Computed longitudinal speed of sound, mean nearest-neighbour distance, density and transverse speed of sound across crystals that contain cadmium

The table lists the longitudinal speed of sound, mean nearest-neighbour distance, density and transverse speed of sound of 7 crystals that contain cadmium. All values were calculated with r2SCAN in the unnamed code.

| crystal | structure | longitudinal speed of sound (km/s) | mean nearest-neighbour distance (Å) | density (g/cm³) | transverse speed of sound (km/s) |
|---|---|---|---|---|---|
| Zn2CdCo6Si3 | Cmmm | 6.3 | 2.3769 | 8.285 | 3.452 |
| ZnCdO2 | P-4m2 | 5.1 | 2.0347 | 6.285 | 2.002 |
| MgCdS2 | P-4m2 | 5.0 | 2.4761 | 3.477 | 2.333 |
| ZnCd2Se2S | I-4m2 | 4.0 | 2.5105 | 5.200 | 1.949 |
| MgZnCdTe3 | P3m1 | 3.6 | 2.7341 | 4.983 | 1.803 |
| Cd2HgSe2S | P3m1 | 3.5 | 2.6062 | 6.109 | 1.574 |
| BaNa2CdSb2 | Pmc2_1 | 3.2 | 3.1521 | 4.747 | 1.738 |

The transverse speed of sound is highest for Zn2CdCo6Si3 and lowest for Cd2HgSe2S. The two values are 3.452 km/s and 1.574 km/s. A higher longitudinal speed of sound usually goes with a higher transverse speed of sound in this table. The trend fails for ZnCdO2 against MgCdS2. Longitudinal speed of sound: 5.1 km/s and 5.0 km/s. Transverse speed of sound: 2.002 km/s and 2.333 km/s. The transverse speed of sound of ZnCdO2 is lower despite the higher longitudinal speed of sound. Calculations of this kind do not show whether all of these crystals can be made. Some of them exist only on paper.